## Computed volume per atom and density of states near the Fermi level for crystals that contain gold

For 12 crystals that contain gold I ran r2SCAN+SOC calculations in the unnamed plane-wave code to get the volume per atom and density of states near the Fermi level. The values are in the table.

| crystal | structure | volume per atom (Å³) | DOS within 0.2 eV of the Fermi level (states/eV per atom) |
|---|---|---|---|
| AuPt7 | Fm-3m | 15.53 | 1.3 |
| InAuTe2 | R-3m | 26.61 | 0.5 |
| In2AuSb3 | P-3m1 | 26.65 | 0.5 |
| Au3Pd | I4/mmm | 16.69 | 0.3 |
| CuAuSn | I4/mmm | 17.97 | 0.3 |
| LiScAuSn | F-43m | 18.39 | 0.5 |
| Ta3Au | Pm-3n | 17.61 | 1.3 |
| AlAu5 | P-62m | 16.87 | 0.3 |
| HfAu7Pt | Imm2 | 17.44 | 0.5 |
| CuAuSn | R-3m | 19.00 | 0.3 |
| In2AuBiSe2 | I-4m2 | 31.03 | 0.1 |
| ThAu2 | P6/mmm | 22.64 | 0.5 |

The density of states near the Fermi level does not follow the volume per atom in any obvious way here. Averaged over the 3 crystals that contain indium, the volume per atom is 28.10 Å³. For the rest it is 18.02 Å³.

Similar volume per atom, different density of states near the Fermi level: Ta3Au has 17.61 Å³ and 1.3 states/eV per atom, HfAu7Pt has 17.44 Å³ and 0.5 states/eV per atom. In2AuBiSe2 has the largest volume per atom in the table (31.03 Å³), and AuPt7 has the smallest volume per atom (15.53 Å³).